**Net spin moment per atom, density, Fermi velocity and degree of spin polarisation near the Fermi level of crystals of two elements**

This table holds calculated net spin moment per atom, density, Fermi velocity and degree of spin polarisation near the Fermi level for 9 crystals of two elements. The calculations used PBE and were run in Quantum ESPRESSO.

```
crystal   structure  net moment per atom (μB)  density (g/cm³)  mean Fermi velocity (×10⁵ m/s)  degree of spin polarisation (%)
ZnCo        WC type                       0.7             8.43                           2.621                             67.1
FeCo           Imma                       2.2             8.31                           3.903                             57.0
Co3Pd          R-3m                       1.4             9.60                           2.910                             71.5
Fe2Ni     CdI2 type                       2.0             8.16                           3.068                             66.8
CrSe       wurtzite                       2.0             4.44                           3.018                            100.0
Ni2Pt         P-3m1                       0.5            13.48                           2.732                             76.2
AlCo        WC type                       0.3             5.81                           4.512                             23.3
Co3Mo    Cu3Au type                       0.1             9.83                           2.263                              1.3
VPt3     Cu3Au type                       0.3            17.62                           2.547                             72.6
```

For VPt3 the density is 17.62 g/cm³, the highest value here. For CrSe it is 4.44 g/cm³, the lowest value. Where the Fermi velocity is higher, the density is mostly lower. Compare FeCo with CrSe. The Fermi velocity is 3.903 ×10⁵ m/s for FeCo and 3.018 ×10⁵ m/s for CrSe. The density is 8.31 g/cm³ for FeCo and 4.44 g/cm³ for CrSe, so FeCo has the higher density despite its higher Fermi velocity.